Crystals of space group P4/mmm, maximum atomic spin moments

Table of maximum atomic spin moments, calculated with PW91 in FLEUR, covering 21 crystals of space group P4/mmm. The crystal structures used here come from relaxations done with PBE. The column of mean atomic mass was worked out from the formulae, not calculated.

```
crystal     mean atomic mass (u)  max. spin moment of an atom (μB)
NdBi2BrO4                     88                             2.973
MnCuO2                        38                             3.968
AlFeCo2                       50                             2.748
TiNb3Co4                      70                             1.322
Al3FeCo4                      47                             2.817
Fe6SiGe                       54                             2.183
MnFe4CoNi2                    57                             2.690
SrCo2AsP                      62                             0.377
Co2Ir2C                      103                             1.508
FeAuPd6                      111                             3.354
Co5Si3Ge2                     52                             0.679
MnFeNi6                       58                             3.328
Fe4CoNi2Pd                    63                             2.832
FeAgPd6                      100                             3.342
MnIn2Ni                       86                             3.328
Mn6Cd2CN                      58                             3.031
Fe3Co2Ni                      57                             2.813
FeNi                          57                             2.669
CoIr                         126                             0.947
MnNi                          57                             3.446
Eu2TeS                       116                             6.811
```

Eu2TeS has the largest maximum atomic spin moment, at 6.811 μB. SrCo2AsP has the smallest, at 0.377 μB. Plotted against the maximum atomic spin moment, the mean atomic mass would show no clear pattern for these entries.